## Density and longitudinal speed of sound of crystals of 5 elements

For 9 crystals of 5 elements, the density and longitudinal speed of sound below were calculated with PET-OMat-S+D3(BJ) in UPET.

```
crystal         structure  density (g/cm³)  longitudinal speed of sound (km/s)
In2Cu2TeSeS2           P1             5.48                                 4.0
Mg4SiGeSn2N8           P1             4.53                                 7.2
AlGaIn3AsP4            Cm             4.48                                 5.1
Zn3Cd8HgSe10S2         P1             5.60                                 3.7
AlGaIn4As3P3           Cm             4.82                                 4.7
AlGa2In2AsP4           Cm             4.36                                 5.3
Mg2CdHgSeS3          Amm2             4.51                                 4.1
In4CuAgAs2Te4        C222             5.85                                 3.5
Cd3HgTeSe2S            Cm             6.05                                 3.2
```

Density and longitudinal speed of sound mostly move in opposite directions here. Compare Mg4SiGeSn2N8 and AlGaIn3AsP4: the density is 4.53 g/cm³ against 4.48 g/cm³, the longitudinal speed of sound 7.2 km/s against 5.1 km/s, so Mg4SiGeSn2N8 combines a higher density with a longitudinal speed of sound that is higher.